**Computed ionisation energy and electron affinity for films that contain molybdenum**

The following table contains calculated ionisation energy and electron affinity for 6 films that contain molybdenum. The calculations were done with PBE in VASP. The crystal structures had been relaxed with PBEsol before these calculations.

| crystal | crystal structure | film | ionisation energy (eV) | electron affinity (eV) |
|---|---|---|---|---|
| HfMoO5(100) | Pmn2_1 | 9.6 Å | 6.946 | 5.448 |
| SrMoSnO6(11-20) | P312 | 10.7 Å | 6.885 | 5.295 |
| MoPbO4(001) | I4_1/a | 12.0 Å | 6.961 | 4.436 |
| NaMo3Se3(0001) | P6_3/m | 8.9 Å | 4.456 | 4.429 |
| TlMo3Te3(0001) | P6_3/m | 9.1 Å | 4.466 | 4.299 |
| LiMoO2(11-20) | R-3m | 5.5 Å | 3.111 | 2.966 |

In general, the ionisation energy is higher where the electron affinity is larger, though not in every case. The tendency does not hold for HfMoO5(100) and MoPbO4(001). The electron affinity of HfMoO5(100) is larger (5.448 eV, against 4.436 eV for MoPbO4(001)). Its ionisation energy is lower (6.946 eV, against 6.961 eV).